The table below lists change in volume per atom, distance to the site's neighbours and substitution energy for 8 point defects in crystals that contain manganese. All values are calculated, using MACE-MPA-0 in MACE.

| crystal | crystal structure | defect | change in volume (%) | mean distance to neighbours (Å) | substitution energy (eV) |
|---|---|---|---|---|---|
| Mn2AlB2 | Cmmm | Br-doped, cell of 25 atoms | 17.6 | 2.24 | 7.992 |
| HfMnBe24 | C2/m | Ga-doped, cell of 26 atoms | 3.6 | 2.47 | 0.719 |
| MnAlGe | P4/nmm | Hg-doped, cell of 24 atoms | 2.6 | 2.80 | 1.619 |
| Mn2Co21B6 | Fm-3m | Pd-doped, cell of 29 atoms | 1.8 | 2.55 | 0.542 |
| MnAl6 | Cmcm | Ru-doped, cell of 28 atoms | 1.3 | 2.60 | −1.002 |
| MnFeNi6 | Fm-3m | Ti-doped, cell of 32 atoms | 0.7 | 2.53 | −1.023 |
| MnCo2Sn | Heusler | Ni-doped, cell of 32 atoms | 0.3 | 2.60 | −0.077 |
| MnAu | CsCl type | Cr-doped, cell of 32 atoms | 0.2 | 2.81 | 0.479 |

Crystals with a larger distance to the site's neighbours mostly have a smaller change in volume per atom. It's a tendency, not a rule. Hg-doped MnAlGe and Ti-doped MnFeNi6 go against this. Hg-doped MnAlGe has the larger distance to the site's neighbours of the two (2.80 Å against 2.53 Å), but its change in volume per atom is larger: 2.6 % against 0.7 %. For distance to the site's neighbours, Cr-doped MnAu is at the top with 2.81 Å. Br-doped Mn2AlB2 is at the bottom with 2.24 Å.

The defect energies assume neutral defects. Atoms are exchanged with the pure elements.